The densities of states near the Fermi level of 8 crystals of space group Imm2 were computed in CP2K 2026.2 at the rev-vdW-DF2 level and are listed here. The crystal structures were relaxed beforehand with PBEsol. Unlike the other columns, the mean atomic mass follows directly from the formula.

```
crystal    DOS within 0.2 eV of the Fermi level (states/eV per atom)  mean atomic mass (u)
CoNiRuGe6                                                      0.439                 72.72
ZrTiNbN3                                                       0.402                 45.67
HfTaNbC3                                                       0.290                 81.40
Ti2SeS                                                         0.194                 51.69
WMo3C4                                                         0.193                 64.97
Cu2GeTe3                                                       0.177                 97.09
TaNbN2                                                         0.071                 75.47
Si4GeC                                                         0.060                 32.83
```

No clear link between the mean atomic mass and the density of states near the Fermi level appears in these data. At 0.439 states/eV per atom, the density of states near the Fermi level of CoNiRuGe6 is the highest in the set, and at 0.060 states/eV per atom, that of Si4GeC is the lowest.

Not all of these crystals are necessarily makeable, and calculations like these cannot tell. Some exist only on paper.